**Progress table: volume per atom and density of crystals of three elements**

I have now computed volume per atom and density for 10 crystals of three elements with MACE-MPA-0, running MACE, and the results are collected in the following table.

```
crystal  structure  volume per atom (Å³)  density (g/cm³)
Ta2AuPd       Pmmm                  16.9             16.4
FeNi2Pt       P3m1                  12.8             12.0
TiTaGe       P-62m                  16.1             10.4
Ni2AgGe    Heusler                  13.4              9.3
Hf3TiO8       Amm2                  11.0              8.9
Ti2TaC2   P6_3/mmc                  12.8              7.8
Pb3SeS2       Immm                  28.3              7.5
PrTiO3        R-3c                  12.4              6.4
In2SeS      P4/mmm                  24.6              5.8
Ti6CN5        P2/m                   9.6              5.3
```

I find the highest density for Ta2AuPd, at 16.4 g/cm³, and the lowest density for Ti6CN5, at 5.3 g/cm³. I see no clear relation between density and volume per atom in this table. Density is the mean atomic mass divided by the volume per atom. With the mass in u and the volume in Å³, multiplying by 1.6605 gives the density in g/cm³. Averaged over the 3 crystals that contain tantalum, the density is 11.5 g/cm³. For the rest it is 7.9 g/cm³.